**Point defects in crystals that contain germanium: maximum shift of a host atom and outward shift of the neighbours**

The table lists 12 point defects in crystals that contain germanium with their maximum shift of a host atom and outward shift of the neighbours, calculated with SevenNet-l3i5 in SevenNet.

```
crystal    crystal structure                                                                                 defect  max. shift of a host atom (Å)  mean outward shift of neighbours (Å)
Si3Ge                    R3m  Si vacancy (next to 4 Si), +1.5% biaxial strain in the (0001) plane, cell of 27 atoms                          2.120                                  -0.6
SiGe3                  P-6m2                                             Ge vacancy (site 2 of 3), cell of 31 atoms                          2.109                                  -0.6
GeSn3O8                 Pmm2                                              O vacancy (site 8 of 8), cell of 23 atoms                          0.705                                  -0.2
Si3Ge5Sn2               Imm2                                                           Sn vacancy, cell of 29 atoms                          0.518                                  -0.4
Si4Ge3Sn                  Cm                             Si vacancy (next to 1 Ge, 1 Si and 2 Sn), cell of 31 atoms                          0.451                                  -0.3
SiGeSn                  P3m1                                   Si vacancy (next to 3 Ge and 1 Sn), cell of 23 atoms                          0.423                                  -0.2
WSiGe2O8                Cmm2                                              O vacancy (site 2 of 4), cell of 23 atoms                          0.277                                  -0.1
Si3GeO8                 Cmmm                                             Si vacancy (site 1 of 2), cell of 23 atoms                          0.217                                   0.1
SiGe3O8                 P2/m                                              O vacancy (site 4 of 4), cell of 47 atoms                          0.216                                   0.0
ZrHfGe2O8                I-4                                      Zr-on-Ge antisite (site 1 of 2), cell of 24 atoms                          0.204                                   0.2
SiGeO4                  Cmmm                                    O vacancy (next to 2 Ge and 1 Si), cell of 23 atoms                          0.183                                  -0.1
Ge2SiN4                   Cc                                                    Ge-on-Si antisite, cell of 28 atoms                          0.098                                   0.1
```

The 6 crystals that contain oxygen have a mean outward shift of the neighbours of 0.0 Å, the others one of -0.3 Å. As a rule, the outward shift of the neighbours falls as the maximum shift of a host atom rises in this table. Against the tendency, the outward shift of the neighbours of the Si vacancy in Si3GeO8 is larger than that of the O vacancy in SiGeO4 (0.1 Å against -0.1 Å), although the Si vacancy in Si3GeO8 has the larger maximum shift of a host atom (0.217 Å against 0.183 Å).